# Calculated elastic constant C33 and bulk modulus of crystals that contain sulfur

For 6 crystals that contain sulfur, the elastic constant C33 and bulk modulus were calculated with revPBE+D3(BJ), using SIESTA, and are collected in the table.

```
crystal  structure  C33 (GPa)  bulk modulus (GPa)
Mg3Se2S      I-4m2         59                  52
Ga2SeS       P-3m1         59                  38
In2SeS       P-3m1         59                  36
Cd3Se2S      I-4m2         61                  53
CdS       wurtzite         84                  58
Zn3Se2S      I-4m2         85                  66
```

In general, the elastic constant C33 is higher where the bulk modulus is higher.